The table below lists the lattice parameter c and formation energy of 11 crystals of space group I-42m that contain tellurium, calculated with PBEsol in Quantum ESPRESSO 7.5.

<table>
<tr><th>crystal</th><th>c (Å)</th><th>formation energy (eV/atom)</th></tr>
<tr><td>Mg4TeSe2S</td><td>11.8892</td><td>-1.15</td></tr>
<tr><td>Li2CdGeTe4</td><td>12.4466</td><td>-0.45</td></tr>
<tr><td>AlCd2AgTe4</td><td>12.5409</td><td>-0.32</td></tr>
<tr><td>Pt4TeS3</td><td>12.6133</td><td>-0.28</td></tr>
<tr><td>ZnCu2SiTe4</td><td>11.8148</td><td>-0.11</td></tr>
<tr><td>CdCu2GeTe4</td><td>11.9228</td><td>-0.11</td></tr>
<tr><td>CdAg2SiTe4</td><td>12.5120</td><td>-0.10</td></tr>
<tr><td>Cu2HgSiTe4</td><td>11.7774</td><td>-0.06</td></tr>
<tr><td>CdAu2GeTe4</td><td>12.4054</td><td>-0.05</td></tr>
<tr><td>Ag2HgSiTe4</td><td>12.4459</td><td>-0.04</td></tr>
<tr><td>Au2HgSiTe4</td><td>12.2103</td><td>0.01</td></tr>
</table>

Among these crystals, Pt4TeS3 has the largest lattice parameter c, at 12.6133 Å, and Cu2HgSiTe4 the smallest, at 11.7774 Å. Knowing the formation energy of a crystal in this table gives no clear indication of its lattice parameter c.